**Table of Young's modulus, maximum zone-centre phonon frequency without LO shift, minimum optical phonon frequency and bulk modulus for crystals of space group Pm that contain germanium**

The following table holds the Young's modulus, maximum zone-centre phonon frequency without LO shift, minimum optical phonon frequency and bulk modulus of 7 crystals of space group Pm that contain germanium. Each value was obtained from a MACE-MPA-0 calculation in MACE.

<table>
<tr><th>crystal</th><th>Young's modulus (GPa)</th><th>max. phonon at Γ, no LO shift (cm⁻¹)</th><th>min. optical phonon at Γ (cm⁻¹)</th><th>bulk modulus (GPa)</th></tr>
<tr><td>Si5Ge5Pb2</td><td>69.13</td><td>369</td><td>42.6</td><td>62</td></tr>
<tr><td>Ti5Ni4Pt4Ge3</td><td>103.34</td><td>267</td><td>48.9</td><td>141</td></tr>
<tr><td>CoPt5Si5Ge</td><td>168.13</td><td>367</td><td>59.7</td><td>191</td></tr>
<tr><td>Zr2Ni2SiGe3</td><td>118.74</td><td>323</td><td>64.8</td><td>118</td></tr>
<tr><td>PtRu3Si3Ge</td><td>243.96</td><td>372</td><td>85.2</td><td>192</td></tr>
<tr><td>HfNb3Si3Ge</td><td>224.24</td><td>398</td><td>85.8</td><td>183</td></tr>
<tr><td>SiGe2SnO8</td><td>318.39</td><td>821</td><td>139.5</td><td>212</td></tr>
</table>

As a rule, a higher Young's modulus goes with a higher bulk modulus, though the rule need not hold for every pair. One exception is Zr2Ni2SiGe3. Its Young's modulus of 118.74 GPa exceeds the 103.34 GPa of Ti5Ni4Pt4Ge3, but its bulk modulus (118 GPa) is lower than that of Ti5Ni4Pt4Ge3 (141 GPa). Of all crystals in the table, SiGe2SnO8 has the highest Young's modulus, at 318.39 GPa. The lowest Young's modulus belongs to Si5Ge5Pb2, at 69.13 GPa.